This section records the formation energy, density and mean nearest-neighbour distance calculated for 10 crystals that contain bismuth. All values came from PBE calculations carried out in VASP.

| crystal | structure | formation energy (eV/atom) | density (g/cm³) | mean nearest-neighbour distance (Å) |
|---|---|---|---|---|
| Na2BiSbO4 | C2 | -1.45 | 5.69 | 2.143 |
| InPb2BiO6 | Fm-3m | -1.02 | 9.15 | 2.280 |
| BaPd2Bi2 | P4/mmm | -0.50 | 9.02 | 2.999 |
| ScBiO3 | cubic perovskite | -2.04 | 7.42 | 2.205 |
| LaGaBi2O6 | R3 | -1.85 | 7.84 | 2.142 |
| NbGaBi | Cc | 0.00 | 9.31 | 2.817 |
| In3Ni8Bi | P-6m2 | 0.02 | 9.75 | 2.542 |
| AlTlBi2O6 | P4/mmm | -1.07 | 9.17 | 2.099 |
| BiSb3PClO4 | Cm | -0.91 | 6.36 | 2.318 |
| YGaBi2 | P3m1 | -0.09 | 6.08 | 2.869 |

Of the crystals in the table, BaPd2Bi2 had the largest mean nearest-neighbour distance, at 2.999 Å, and AlTlBi2O6 the smallest, at 2.099 Å. A larger mean nearest-neighbour distance was usually found in the crystals whose formation energy was higher. One exception was In3Ni8Bi, whose formation energy of 0.02 eV/atom was higher than the -0.50 eV/atom of BaPd2Bi2, while its mean nearest-neighbour distance, 2.542 Å, was smaller than that of BaPd2Bi2, 2.999 Å. Calculations with PBE typically give slightly larger volumes than measurement, and so slightly lower densities.